**Computed values for crystals of three elements: shear modulus, bulk modulus and formation energy**

Here is what I got for 16 crystals of three elements. The table lists their shear modulus, bulk modulus and formation energy, all calculated with PBEsol in VASP 6.6.1.

```
crystal               shear modulus (GPa)  bulk modulus (GPa)  formation energy (eV/atom)
Rb4TiSe4 (P-43m)                      7.6                15.3                      −1.164
KMgAs (P6_3mc)                        9.4                24.7                      −0.466
CsLaCl4 (R-3m)                       10.4                23.8                      −2.323
KInTe2 (I4/mcm)                      11.7                19.2                      −0.675
Mg3Se2S (Cmc2_1)                     15.6                51.2                      −1.286
Ga2TeS2 (I4_1md)                     19.9                27.6                      −0.566
YPdSn (half-Heusler)                 29.0                92.6                      −0.892
SrAlSn (P6_3/mmc)                    32.0                43.0                      −0.482
La4Sb3P (Pm-3m)                      33.8                61.6                      −1.268
ZrHfO4 (I-4m2)                       43.7               190.3                      −3.583
GaIn3N4 (P-43m)                      61.9               145.6                      −0.142
GaInO3 (R3c)                         75.1               175.2                      −1.788
Hf2AlN (P6_3/mmc)                   116.0               166.9                      −1.213
SiSn2N4 (spinel)                    145.7               217.5                      −0.181
TaMo2B6 (R-3m)                      179.2               312.8                      −0.474
ZrHf2C3 (Immm)                      183.8               248.7                      −0.997
```

The shear modulus ranges from 7.6 GPa for Rb4TiSe4 up to 183.8 GPa for ZrHf2C3. As a rough trend, the entries with a higher shear modulus also have a higher bulk modulus. One case that doesn't fit is KInTe2 compared with KMgAs. The shear modulus of KInTe2 is 11.7 GPa and that of KMgAs is 9.4 GPa, but the bulk modulus of KInTe2 (19.2 GPa) is lower than the 24.7 GPa of KMgAs.